The following 10 crystals with the rock-salt structure are listed with their density of states near the Fermi level and Fermi velocity, as calculated in Elk 10.4.9 with revPBE. Before these calculations, all structures had been relaxed with PBEsol. Mean atomic mass: from the formula, not from the calculations.

| crystal | DOS within 0.2 eV of the Fermi level (states/eV per atom) | mean atomic mass (u) | mean Fermi velocity (×10⁵ m/s) |
|---|---|---|---|
| MoN | 0.8 | 55.0 | 6.20 |
| ZrB | 0.6 | 51.0 | 6.47 |
| InAs | 0.6 | 94.9 | 8.11 |
| GaP | 0.5 | 50.3 | 8.08 |
| InP | 0.5 | 72.9 | 7.12 |
| NbN | 0.5 | 53.5 | 8.55 |
| InTe | 0.5 | 121.2 | 9.88 |
| TiN | 0.4 | 30.9 | 7.28 |
| TaC | 0.3 | 96.5 | 9.64 |
| ZrC | 0.2 | 51.6 | 5.65 |

Sorting by Fermi velocity gives no clear pattern in density of states near the Fermi level. Of the crystals listed, MoN has the highest density of states near the Fermi level and ZrC the lowest.